### Maximum atomic spin moment and gap between filled and empty levels of point defects in crystals that contain aluminium

We ran HSE06+D3(BJ) calculations in VASP 6.6.1 for 11 point defects in crystals that contain aluminium and report their maximum atomic spin moment and gap between filled and empty levels in the following table. The crystal structures were relaxed beforehand with r2SCAN, a different method from the one used for these values.

\begin{tabular}{lrrrr}
\hline
crystal & crystal structure & defect & max. spin moment of an atom (μB) & gap between filled and empty levels (eV) \\
\hline
Al2SiO5 & Pnma & Al vacancy (4-fold site), cell of 31 atoms & 0.74 & 2.377 \\
Na7Al3O8 & P-1 & Al vacancy (site 3 of 3), cell of 35 atoms & 0.73 & 0.890 \\
GaAlN2 & P3m1 & Al vacancy (site 1 of 2), cell of 31 atoms & 0.55 & 1.329 \\
AlGa2P3 & Imm2 & Ga vacancy, cell of 29 atoms & 0.29 & 0.463 \\
Al2B3N5 & R3m & Pb-doped, cell of 40 atoms & 0.28 & 1.157 \\
Al2CdS4 & I-4 & Ge-doped, cell of 35 atoms & 0.19 & 0.748 \\
AlGa3S6 & R3 & Pb-doped, cell of 30 atoms & 0.17 & 0.100 \\
Al2Se3 & R3 & Sb-doped, cell of 40 atoms & 0.09 & 0.239 \\
AlIn2SbP2 & I-4m2 & Pb-doped, cell of 30 atoms & 0.08 & 0.138 \\
Al2AsP & R3m & P vacancy, cell of 27 atoms & 0.06 & 0.000 \\
AlGa3In2As6 & Cm & Al-on-As antisite (site 6 of 6), cell of 24 atoms & 0.00 & 0.000 \\
\hline
\end{tabular}

In most cases, the crystal with the larger gap between filled and empty levels also has the larger maximum atomic spin moment. Compare the Al vacancy in GaAlN2 and the Al vacancy in Na7Al3O8: the Al vacancy in GaAlN2 has a larger gap between filled and empty levels, 1.329 eV against 0.890 eV, and still its maximum atomic spin moment of 0.55 μB is smaller than the 0.73 μB of the Al vacancy in Na7Al3O8. Averaged over the 3 crystals that contain phosphorus, the gap between filled and empty levels is 0.200 eV. For the rest it is 0.855 eV.